### Defect formation energy, maximum shift of a host atom and density of states near the Fermi level across silicon interstitials

Calculations with PBE, run in the unnamed code, supply the defect formation energy, maximum shift of a host atom and density of states near the Fermi level of the 10 silicon interstitials in the table.

| crystal | crystal structure | defect | defect formation energy (eV) | max. shift of a host atom (Å) | DOS within 0.4 eV of the Fermi level (states/eV per atom) |
|---|---|---|---|---|---|
| HfSi | Pnma | Si interstitial, cell of 33 atoms | 6.0 | 0.321 | 0.345 |
| Ni2Si | antifluorite | Si interstitial, cell of 25 atoms | 1.1 | 0.046 | 0.600 |
| Si13C3 | Pm | Si interstitial, cell of 33 atoms | 2.9 | 0.397 | 0.208 |
| CoPt3Si4 | Pm | Si interstitial, cell of 33 atoms | 3.1 | 2.062 | 0.286 |
| SnGeSiC | Pm | Si interstitial, cell of 25 atoms | 3.7 | 0.505 | 0.248 |
| ScNbSi2 | Pmc2_1 | Si interstitial, cell of 33 atoms | 3.7 | 0.395 | 0.385 |
| BaSi2 | CdI2 type | Si interstitial, cell of 55 atoms | 2.5 | 0.703 | 0.365 |
| Si2Ge3Sn3 | P3m1 | Si interstitial, cell of 33 atoms | 2.3 | 2.496 | 0.208 |
| SiGe2Sn | Pm | Si interstitial, cell of 25 atoms | 2.5 | 2.163 | 0.166 |
| BaSc4Si3 | P4/mmm | Si interstitial, cell of 33 atoms | -1.2 | 0.087 | 0.640 |

The Si interstitial in BaSc4Si3 has the lowest defect formation energy of the set and the Si interstitial in HfSi the highest, with -1.2 eV and 6.0 eV. We find no clear connection between the density of states near the Fermi level and the defect formation energy among these crystals.

The defects are neutral, and their energies refer to atoms exchanged with the pure elements.